Films with (110) faces: calculated work function and density of states near the Fermi level

Collected here are the work function and density of states near the Fermi level of 11 films with (110) faces. None of the values is taken from experiment, since each was obtained in a PBEsol calculation with VASP 6.6.1. As a preliminary step, the crystal structures had been relaxed with PBE, and these structures were then used unchanged.

| crystal | crystal structure | film | work function (eV) | DOS within 0.2 eV of the Fermi level (states/eV per atom) |
|---|---|---|---|---|
| Nb(110) | – | 12 Å, Nb at the surface | 4.60 | 1.4 |
| TiAl(110) | – | 8 Å, Al at the surface | 4.11 | 1.1 |
| VW2Si2Ge(110) | – | 9 Å, V at the surface | 4.95 | 0.8 |
| MnAl2Ni(110) | P4/mmm | 5.9 Å | 4.73 | 0.8 |
| AlCo(110) | CsCl type | 8.1 Å | 4.93 | 0.8 |
| Ta2RuRe(110) | Heusler | 4.5 Å | 4.49 | 0.7 |
| Al5Fe2Ni7(110) | – | 14 Å, Fe at the surface | 4.78 | 0.7 |
| NbN(110) | zinc blende | 11.8 Å | 4.37 | 0.5 |
| Hf3CN2(110) | I4/mmm | 11.4 Å | 2.69 | 0.2 |
| ZrTaC2(110) | P4/mmm | 9.2 Å | 3.56 | 0.2 |
| MgHgS2(110) | P4/mmm | 13.6 Å | 4.95 | 0.2 |

Comparing the work function with the density of states near the Fermi level, we find no consistent pattern in these data. For AlCo(110) the work function is 4.93 eV and for MgHgS2(110) it is 4.95 eV, so the two hardly differ, yet the density of states near the Fermi level amounts to 0.8 states/eV per atom in the first case and 0.2 states/eV per atom in the second.